Defect formation energy, gap between filled and empty levels and outward shift of the neighbours of point defects in crystals that contain tantalum

10 point defects in crystals that contain tantalum were calculated with PBEsol in VASP. The table gives their defect formation energy, gap between filled and empty levels and outward shift of the neighbours.

```
crystal	crystal structure	defect	defect formation energy (eV)	gap between filled and empty levels (eV)	mean outward shift of neighbours (Å)
Li16TaNbP8O	R3	Li vacancy (site 3 of 8), cell of 26 atoms	2.2	0.000	0.187
Li2TaNbO6	R3	Nb-on-Li antisite (site 2 of 2), cell of 40 atoms	2.8	0.343	-0.008
LuScTa2O8	P2	Lu-on-Ta antisite (site 1 of 2), cell of 24 atoms	3.9	0.000	0.154
YScTa2O8	P2	Y-on-Ta antisite (site 2 of 2), cell of 24 atoms	4.3	0.000	0.196
Ta2Zn3O8	C2/c	O vacancy (site 4 of 4), cell of 25 atoms	5.1	1.839	-0.149
LaTaSi2O8	I-4m2	O vacancy (site 1 of 2), cell of 35 atoms	5.5	1.521	-0.124
Ta3NbO10	P1	O vacancy (site 1 of 10), cell of 27 atoms	6.4	0.611	-0.107
LaYTa2O8	C2	Ta vacancy (site 2 of 2), cell of 23 atoms	13.1	0.452	-0.506
Y2TaNbO8	P2	Y vacancy (site 2 of 2), cell of 23 atoms	13.7	0.000	0.250
LiTaO3	R3c	Ta vacancy, cell of 39 atoms	18.5	0.000	0.265
```

The outward shift of the neighbours is largest for the Ta vacancy in LiTaO3 at 0.265 Å and smallest for the Ta vacancy in LaYTa2O8 at -0.506 Å. Crystals with a larger gap between filled and empty levels mostly have a smaller outward shift of the neighbours. Compare the O vacancy in LaTaSi2O8 with the Ta vacancy in LaYTa2O8: gap between filled and empty levels 1.521 eV and 0.452 eV, outward shift of the neighbours -0.124 Å and -0.506 Å. Here the larger gap between filled and empty levels comes with the larger outward shift of the neighbours. The defects carry no charge. Each energy assumes atoms are exchanged with the pure elements.